### Minimum direct gap and effective hole mass of sheets that contain selenium

Here we have calculated the minimum direct gap and effective hole mass for 10 sheets that contain selenium, using r2SCAN+rVV10 as the method and VASP as the program, and collected the results in a table. The structures used here were not relaxed with the same method but had been relaxed beforehand with PBE+D3(BJ).

```
crystal              form  minimum direct gap (eV)  hole mass (mₑ)
Sn2Se3S          2 layers                    1.109           0.400
Zr3Se2S4         2 layers                    1.117           0.238
Sn3Se4S2     single layer                    1.120           0.426
Hf2SeS3      single layer                    1.223           0.236
Mo2Se3S          3 layers                    1.248           0.906
WMoSe4           4 layers                    1.295           0.825
WMoSe3S          2 layers                    1.433           1.147
GaIn5Te2Se4  single layer                    1.450           0.257
Ga2InSe2S    single layer                    2.463           2.481
Al2SeS           3 layers                    2.794           5.080
```

Reading down the column, we find that the minimum direct gap is largest for Al2SeS, at 2.794 eV, and smallest for Sn2Se3S, at 1.109 eV. There is a clear trend between the minimum direct gap and the effective hole mass. On the whole, the crystals with a larger minimum direct gap also show a larger effective hole mass. Not every pair follows the trend, however. Hf2SeS3 has a larger minimum direct gap than Sn2Se3S, with 1.223 eV compared with 1.109 eV, but its effective hole mass of 0.236 mₑ is smaller than the 0.400 mₑ of Sn2Se3S.